Results: mean nearest-neighbour distance, work function and density of states near the Fermi level for films that contain indium

This table holds the mean nearest-neighbour distance, work function and density of states near the Fermi level of 16 films that contain indium, calculated with PBEsol in VASP 6.6.1.

| crystal | crystal structure | film | mean nearest-neighbour distance (Å) | work function (eV) | DOS within 0.2 eV of the Fermi level (states/eV per atom) |
|---|---|---|---|---|---|
| Mg2AlIn(110) | – | 9 Å, Al at the surface | 3.034 | 3.97 | 0.517 |
| InNi(110) | CsCl type | 11.0 Å | 2.640 | 4.58 | 0.597 |
| Mg5In(10-10) | P-62m | 19.2 Å | 3.110 | 3.47 | 0.429 |
| ZnIn2(101) | I4/mcm | 6.3 Å | 2.785 | 4.12 | 0.519 |
| InAu3(100) | – | 7 Å, Au at the surface | 2.905 | 4.88 | 0.433 |
| AlIn2Ni2(0001) | – | 10 Å, Al at the surface | 2.512 | 4.37 | 0.344 |
| Sr5Al12In8(100) | – | 11 Å, In at the surface | 2.820 | 3.87 | 0.293 |
| In3AuSn(010) | Cm | 3.5 Å | 2.894 | 3.95 | 0.739 |
| InAgBi(100) | Imm2 | 4.8 Å | 2.967 | 3.98 | 0.319 |
| Cr2In(110) | I4/mmm | 10.6 Å | 2.392 | 4.68 | 0.993 |
| Sc2InS3(110) | – | 11 Å, In at the surface | 2.575 | 3.69 | 0.269 |
| In4NiAg(100) | I422 | 10.0 Å | 2.655 | 3.93 | 0.485 |
| Zr2InNi2(100) | P4/mbm | 7.1 Å | 2.550 | 3.80 | 0.983 |
| InPd(110) | – | 14 Å, In at the surface | 2.766 | 4.62 | 0.420 |
| InSb(100) | – | 8 Å, Sb at the surface | 3.006 | 4.46 | 0.465 |
| Ta4InTe4Se4(001) | F-43m | 11.0 Å | 2.604 | 4.60 | 0.367 |

I get the highest density of states near the Fermi level for Cr2In(110), at 0.993 states/eV per atom, and the lowest density of states near the Fermi level for Sc2InS3(110), at 0.269 states/eV per atom. The work function and the density of states near the Fermi level do not appear to be related in any clear way here. For In3AuSn(010) I get a work function of 3.95 eV and for InAgBi(100) one of 3.98 eV, so nearly the same. Their densities of states near the Fermi level, 0.739 states/eV per atom and 0.319 states/eV per atom, are clearly apart.